We look at the volume per atom and density of 7 crystals of space group P2/m. The numbers are calculated, not measured. The method is PBEsol, and the program is VASP. The mean atomic mass is not a calculated result. It follows directly from the formula.

```
crystal	volume per atom (Å³)	mean atomic mass (u)	density (g/cm³)
Bi	33.33	209	10.4
HfSi2N4	9.75	42	7.1
GeSb2Te4	30.46	118	6.4
InSe	25.78	97	6.2
ZrTiSe4	23.09	76	5.5
MgGaF5	11.85	27	3.8
P	14.21	31	3.6
```

Of all crystals in the table, Bi has the highest density, at 10.4 g/cm³. The lowest density belongs to P, at 3.6 g/cm³. The mean atomic mass and the density tend to go together. A higher mean atomic mass mostly comes with a higher density. Compare InSe with HfSi2N4. The mean atomic mass of InSe is higher, 97 u against 42 u. But the density of InSe is lower, 6.2 g/cm³ against 7.1 g/cm³. The atoms of InSe are heavier than those of HfSi2N4. Yet InSe is the less dense of the two. The reason is volume. Each atom of InSe takes up 25.78 Å³, against 9.75 Å³ for HfSi2N4. Density is mean atomic mass over volume per atom, so the extra room decides.